The mean nearest-neighbour distance and density shown here for 12 crystals that contain nitrogen come from PBE+D3 calculations run in VASP. No calculation is involved in the mean atomic mass, which is taken from the formula.

```
crystal,structure,mean nearest-neighbour distance (Å),mean atomic mass (u),density (g/cm³)
AlN,WC type,2.08,20.49,3.840
GaAlN2,P3m1,1.92,31.18,4.695
Al3InN4,Pm-3m,2.13,31.47,5.410
CdSiN2,R3m,1.84,42.13,5.684
Ga6PN5,P3m1,1.99,43.28,5.598
Ga2PN,P3m1,2.08,46.11,4.843
AlGaAsN,P3m1,2.07,46.41,4.602
AlIn3N4,Pm-3m,2.28,53.43,7.486
Ga2AsN,P3m1,2.11,57.09,5.581
InN,rock salt,2.34,64.41,8.365
Ga2SbN,P3m1,2.16,68.80,5.920
Au4NF,P-43m,2.03,136.81,11.900
```

- In most cases, the crystals whose mean atomic mass is higher also have a higher density.
- One exception is AlGaAsN: its mean atomic mass is higher than that of Al3InN4 (46.41 u against 31.47 u), yet its density is lower (4.602 g/cm³ against 5.410 g/cm³).
- AlGaAsN has heavier atoms than Al3InN4, yet it is less dense. The reason is the volume per atom, 16.7 Å³ for AlGaAsN against 9.7 Å³ for Al3InN4, since density equals mean atomic mass over volume per atom.
- Ga2PN and CdSiN2 also run against the trend. With 46.11 u against 42.13 u, Ga2PN has the higher mean atomic mass, but its density of 4.843 g/cm³ is lower than the 5.684 g/cm³ found for CdSiN2.
- Although the atoms of Ga2PN are heavier, it is the less dense of the two because they take up more room, with a volume per atom of 15.8 Å³ against 12.3 Å³ for CdSiN2. Since density is the mean atomic mass divided by the volume per atom, this accounts for the difference.
- The 6 crystals that contain gallium have a mean density of 5.207 g/cm³, the others one of 7.114 g/cm³.
- Density rises at each step along Ga2PN 4.843 g/cm³, Ga2AsN 5.581 g/cm³, Ga2SbN 5.920 g/cm³, where one element moves down its group.
- The highest density in the table belongs to Au4NF (11.900 g/cm³), the lowest to AlN (3.840 g/cm³).